The volume per atom, formation energy, band gap and density of 10 crystals that contain sodium appear in the table that follows. They come from calculations with PBE, carried out in the unnamed plane-wave code. As a rule, PBE gives band gaps that are smaller than those measured.

```
crystal               volume per atom (Å³)  formation energy (eV/atom)  band gap (eV)  density (g/cm³)
NaI3O8 (P-4)                          17.2                       -0.56           3.20             4.28
NaLiI6O16 (P-4)                       16.4                       -0.56           3.10             4.41
KNaNb2O6 (R3)                         13.1                       -2.51           2.48             4.36
Na3SbS4 (I-43m)                       23.9                       -0.77           1.90             2.78
Na12CuAgHg2O8 (Amm2)                  18.7                       -1.00           0.39             3.61
NaAu4Sb2 (R-3m)                       23.4                       -0.13           0.00            10.68
NaPt4Sb2 (R-3m)                       20.4                       -0.28           0.00            12.15
NaPd4Sb2 (R-3m)                       20.3                       -0.39           0.00             8.07
Na8Li3InPb4 (P-6m2)                   29.8                       -0.14           0.00             4.00
Na3Hg2 (P4/mbm)                       29.4                       -0.21           0.00             5.31
```

No crystal in the table exceeds the volume per atom of Na8Li3InPb4, which is 29.8 Å³, and none falls below that of KNaNb2O6, which is 13.1 Å³. Crystals with a larger band gap tend, on the whole, to have a smaller volume per atom. Compare Na3SbS4 with NaPd4Sb2: Na3SbS4 has the larger band gap, 1.90 eV as against 0.00 eV, and yet its volume per atom (23.9 Å³) is larger than that of NaPd4Sb2 (20.3 Å³). Comparing NaI3O8 with KNaNb2O6 gives another exception. Although NaI3O8 has the larger band gap, at 3.20 eV against 2.48 eV, its volume per atom of 17.2 Å³ is larger than the 13.1 Å³ found for KNaNb2O6. Of the crystals listed, 4 contain oxygen. Their mean volume per atom is 16.3 Å³, against 24.5 Å³ for the others.